### Computed lattice parameter a and density of states near the Fermi level for crystals of space group P4/nmm

Calculated values of the lattice parameter a and density of states near the Fermi level for 7 crystals of space group P4/nmm are summarized below. The calculations used SCAN as implemented in VASP. The column for the mean atomic mass is derived from the formula rather than from the calculations.

| crystal | a (Å) | DOS within 0.2 eV of the Fermi level (states/eV per atom) | mean atomic mass (u) |
|---|---|---|---|
| ZrTaSi | 3.8107 | 0.41 | 100.1 |
| HfTaSi | 3.7794 | 0.39 | 129.2 |
| TiTaSi | 3.7122 | 0.53 | 85.6 |
| TaVSi | 3.6557 | 0.70 | 86.7 |
| MgAu | 3.5686 | 0.33 | 110.6 |
| TiVAs | 3.4583 | 0.55 | 57.9 |
| TiSi | 2.7274 | 0.97 | 38.0 |

The density of states near the Fermi level ranges from 0.33 states/eV per atom for MgAu to 0.97 states/eV per atom for TiSi. As a rule, though not without exceptions, the crystals with the higher mean atomic masses show the lower densities of states near the Fermi level. HfTaSi runs against this trend. Its mean atomic mass is higher than that of MgAu (129.2 u against 110.6 u), yet its density of states near the Fermi level is higher (0.39 states/eV per atom against 0.33 states/eV per atom). The 3 crystals that contain titanium have a mean density of states near the Fermi level of 0.68 states/eV per atom, the others one of 0.46 states/eV per atom. For TiTaSi 0.53 states/eV per atom, ZrTaSi 0.41 states/eV per atom, HfTaSi 0.39 states/eV per atom, which varies one element down a group of the periodic table, each step lowers the density of states near the Fermi level.